The table lists the band gap and mean nearest-neighbour distance of 6 films that contain lead, all calculated with PW91 in VASP.

```
crystal	crystal structure	film	band gap (eV)	mean nearest-neighbour distance (Å)
InPb(0001)	–	12 Å, In at the surface	0.00	3.5207
NaPb(0001)	–	12 Å, Na at the surface	0.00	3.4772
LiPb(0001)	–	12 Å, Li at the surface	0.00	3.0812
PbSe(001)	rock salt	18.3 Å	0.84	2.9463
Cu2Au2SnPb(001)	–	13 Å, Pb at the surface	0.00	2.7513
SnPb2S3(100)	Immm	8.3 Å	1.14	2.6997
```

InPb(0001) has the largest mean nearest-neighbour distance in the table, 3.5207 Å, and SnPb2S3(100) has the smallest mean nearest-neighbour distance, 2.6997 Å. Crystals with a larger mean nearest-neighbour distance mostly have a smaller band gap. Compare PbSe(001) and Cu2Au2SnPb(001). The mean nearest-neighbour distance of PbSe(001) is larger, 2.9463 Å against 2.7513 Å, but its band gap is larger: 0.84 eV against 0.00 eV.